Energy above the bulk, density of states near the Fermi level and mean nearest-neighbour distance for a set of sheets that contain sulfur

Listed below are 10 sheets that contain sulfur with their energy above the bulk, density of states near the Fermi level and mean nearest-neighbour distance. The values were calculated in the unnamed plane-wave code at the r2SCAN+D3(BJ) level.

```
crystal	form	energy above the bulk (J/m²)	DOS within 0.2 eV of the Fermi level (states/eV per atom)	mean nearest-neighbour distance (Å)
ReMoSeS3	3 layers	0.49	0.5	2.3997
NbMoS4	single layer	0.49	0.5	2.4218
TiSeS	5 layers	0.44	0.1	2.4561
NbWSe2S2	4 layers	0.57	0.5	2.4583
TaS2	4 layers	0.47	0.8	2.4660
NbS2	4 layers	0.46	0.9	2.4729
NbSnSeS3	single layer	0.33	0.2	2.4757
NbSnS4	4 layers	0.38	0.4	2.4816
TaTeS	2 layers	0.48	0.9	2.5770
Hf2Te3S	3 layers	0.29	0.1	2.6982
```

The mean nearest-neighbour distance ranged from 2.3997 Å for ReMoSeS3 to 2.6982 Å for Hf2Te3S. In most cases, a larger mean nearest-neighbour distance went with a lower energy above the bulk.

The tendency did not hold for TaTeS and TiSeS. TaTeS had a mean nearest-neighbour distance of 2.5770 Å and an energy above the bulk of 0.48 J/m², while TiSeS had 2.4561 Å and 0.44 J/m², so the larger mean nearest-neighbour distance came with the higher energy above the bulk. For TiSeS the mean nearest-neighbour distance was 2.4561 Å and the energy above the bulk 0.44 J/m². For NbWSe2S2 the mean nearest-neighbour distance was almost the same, 2.4583 Å, while the energy above the bulk was clearly different, 0.57 J/m².